### Table of elastic constant C13 and formation energy for crystals of three elements

The table lists 7 crystals of three elements. For each, it gives the elastic constant C13 and formation energy. All values were calculated with PBEsol in GPAW.

| crystal | structure | C13 (GPa) | formation energy (eV/atom) |
|---|---|---|---|
| CsCdSb | P4/nmm | 12 | -0.41 |
| BaTe2S | P-42_1m | 22 | -0.85 |
| Zn2TeS | R3m | 36 | -0.54 |
| NaPbO2 | P4/mmm | 42 | -1.20 |
| LuAlIn2 | P4/mmm | 48 | -0.36 |
| Al2CoAg | P4/mmm | 117 | -0.35 |
| TaNbC | P-3m1 | 139 | -0.61 |

Sort the crystals by elastic constant C13. The formation energy then shows no clear order. Al2CoAg has the highest formation energy in the table, at -0.35 eV/atom. NaPbO2 has the lowest, at -1.20 eV/atom.